Calculations with rSCAN in GPAW 26.7.0 supply the band gap and lattice parameter a of 6 crystals of space group P-3m1 that contain copper, which the following table sets side by side.

```
crystal    band gap (eV)   a (Å)
Al2Cu                0.0  2.8311
AlGaCu2O4            1.6  2.9115
ScAlCu2O4            2.2  3.0233
AlInCu2O4            1.1  3.0621
ScGaCu2O4            1.3  3.0874
GaInCu2O4            0.8  3.1278
```

No crystal here has a lattice parameter a above that of GaInCu2O4, 3.1278 Å, and none falls below that of Al2Cu, 2.8311 Å. Knowing the lattice parameter a of a crystal here tells us little about its band gap. Calculations like these say nothing about whether each crystal can be made, and some of the crystals are purely theoretical.